Below you'll find layer spacing and effective electron mass of 9 sheets that contain tellurium, as calculated with rev-vdW-DF2 in VASP.

| crystal | form | layer spacing (Å) | electron mass (mₑ) |
|---|---|---|---|
| Sn2BiSb3Te8 | 2 layers | 13.91 | 0.10 |
| GeBiSbTe4 | 2 layers | 13.78 | 0.09 |
| BiSb3Te6 | 2 layers | 10.24 | 0.08 |
| Sb2Te2Se | 2 layers | 10.01 | 0.10 |
| Sb4Te4SeS | 2 layers | 9.92 | 0.11 |
| ZnSnTe2 | 2 layers | 8.39 | 0.34 |
| WTe2 | 4 layers | 7.05 | 0.44 |
| MoTeSe | 3 layers | 6.79 | 0.60 |
| W2TeSe2S | 2 layers | 6.72 | 0.49 |

There is a tendency for layer spacing and effective electron mass to move in opposite directions: where the layer spacing is larger, the effective electron mass is usually smaller. Not every crystal follows the trend. For Sn2BiSb3Te8 the layer spacing is 13.91 Å, larger than the 10.24 Å of BiSb3Te6, and still its effective electron mass (0.10 mₑ) is larger than that of BiSb3Te6 (0.08 mₑ).

Mean layer spacing: 12.64 Å for the 3 crystals that contain bismuth, 8.15 Å for all the others. The largest layer spacing in the table belongs to Sn2BiSb3Te8 at 13.91 Å, and the smallest to W2TeSe2S at 6.72 Å.